**Crystals of space group Cm: band gap and effective electron mass from calculations**

For 12 crystals of space group Cm we calculated the band gap and effective electron mass with PBE+D3 in CP2K, and the table collects the results. We took the structures as relaxed with PBE and did not relax them again. Keep in mind that the mean atomic mass comes from the formula, not from the calculations.

```
crystal     mean atomic mass (u)  band gap (eV)  electron mass (mₑ)
Rb6AlGaO6                  50.39          2.417                0.37
Al3Ga2InN6                 34.94          2.024                0.23
Al2InN3                    35.13          1.722                0.22
Al2Ga3InN6                 38.50          1.618                0.18
AlGaIn2O6                  42.23          1.267                0.20
AlGaIn2S6                  51.87          1.058                0.17
GaInS3                     56.14          0.851                0.21
Al2GaIn3N6                 46.02          0.843                0.13
GaB4P5                     26.78          0.520                0.30
Bi3SbTe5Se                146.57          0.512                0.14
AlGaIn2Se6                 80.02          0.485                0.17
AlGa2SbAs2                 73.01          0.315                0.03
```

In general, a larger band gap comes with a larger effective electron mass in this table, with some exceptions. One pair that breaks the pattern is Al2Ga3InN6 and GaB4P5. The band gap of Al2Ga3InN6 is 1.618 eV and that of GaB4P5 is 0.520 eV, yet the effective electron mass of Al2Ga3InN6, 0.18 mₑ, is smaller than the 0.30 mₑ of GaB4P5.

GaB4P5 and Bi3SbTe5Se have nearly the same band gap, 0.520 eV and 0.512 eV, but their effective electron mass differs clearly: 0.30 mₑ against 0.14 mₑ. In the series AlGaIn2O6 1.267 eV, AlGaIn2S6 1.058 eV, AlGaIn2Se6 0.485 eV we swap one element for the next one down its group, and each swap lowers the band gap. A quick split helps here: the 9 crystals that contain aluminium come to 1.305 eV in mean band gap, the others to 0.628 eV.